### The work function and mean nearest-neighbour distance of films that contain carbon

The table summarizes LDA results from VASP for the work function and mean nearest-neighbour distance of 16 films that contain carbon.

```json
[
  {"crystal": "LuNi2B2C(100)", "crystal structure": "I4/mmm", "film": "6.8 Å", "work function (eV)": 4.58, "mean nearest-neighbour distance (Å)": 1.799},
  {"crystal": "Sc3CoC4(100)", "crystal structure": "Immm", "film": "6.8 Å", "work function (eV)": 3.73, "mean nearest-neighbour distance (Å)": 1.800},
  {"crystal": "TaC(110)", "crystal structure": "zinc blende", "film": "8.4 Å", "work function (eV)": 4.41, "mean nearest-neighbour distance (Å)": 2.023},
  {"crystal": "Ti2CN(11-20)", "crystal structure": "R-3m", "film": "7.5 Å", "work function (eV)": 3.94, "mean nearest-neighbour distance (Å)": 2.029},
  {"crystal": "Ta2NbCN2(010)", "crystal structure": "Amm2", "film": "9.1 Å", "work function (eV)": 4.72, "mean nearest-neighbour distance (Å)": 2.040},
  {"crystal": "TaMoC2(11-20)", "crystal structure": "P-6m2", "film": "7.3 Å", "work function (eV)": 4.45, "mean nearest-neighbour distance (Å)": 2.092},
  {"crystal": "ZrMoCN(11-20)", "crystal structure": "P3m1", "film": "9.0 Å", "work function (eV)": 4.00, "mean nearest-neighbour distance (Å)": 2.096},
  {"crystal": "TaNbC2(110)", "crystal structure": "P4/mmm", "film": "8.9 Å", "work function (eV)": 3.81, "mean nearest-neighbour distance (Å)": 2.119},
  {"crystal": "HfNbCN(11-20)", "crystal structure": "R3m", "film": "9.4 Å", "work function (eV)": 3.65, "mean nearest-neighbour distance (Å)": 2.128},
  {"crystal": "Hf2CN(10-10)", "crystal structure": "P-3m1", "film": "10.9 Å", "work function (eV)": 3.62, "mean nearest-neighbour distance (Å)": 2.212},
  {"crystal": "Hf3C2S(110)", "crystal structure": "–", "film": "10 Å, S at the surface", "work function (eV)": 3.88, "mean nearest-neighbour distance (Å)": 2.227},
  {"crystal": "Hf7Nb2C9(110)", "crystal structure": "–", "film": "14 Å, Nb at the surface", "work function (eV)": 4.56, "mean nearest-neighbour distance (Å)": 2.229},
  {"crystal": "HfC(110)", "crystal structure": "–", "film": "14 Å, Hf at the surface", "work function (eV)": 3.93, "mean nearest-neighbour distance (Å)": 2.237},
  {"crystal": "Zr2Hf7C9(110)", "crystal structure": "–", "film": "14 Å, Zr at the surface", "work function (eV)": 3.70, "mean nearest-neighbour distance (Å)": 2.245},
  {"crystal": "Mo3P2C(10-10)", "crystal structure": "–", "film": "8 Å, C at the surface", "work function (eV)": 4.55, "mean nearest-neighbour distance (Å)": 2.269},
  {"crystal": "ScZr2C3(001)", "crystal structure": "I4/mmm", "film": "13.8 Å", "work function (eV)": 4.66, "mean nearest-neighbour distance (Å)": 2.276}
]
```

The mean nearest-neighbour distance spans from 1.799 Å for LuNi2B2C(100) up to 2.276 Å for ScZr2C3(001). We find no consistent pattern linking the work function to the mean nearest-neighbour distance in this table. A close match in work function does not guarantee a similar mean nearest-neighbour distance. For LuNi2B2C(100) and Hf7Nb2C9(110), the work function is 4.58 eV and 4.56 eV, while the mean nearest-neighbour distance is 1.799 Å and 2.229 Å.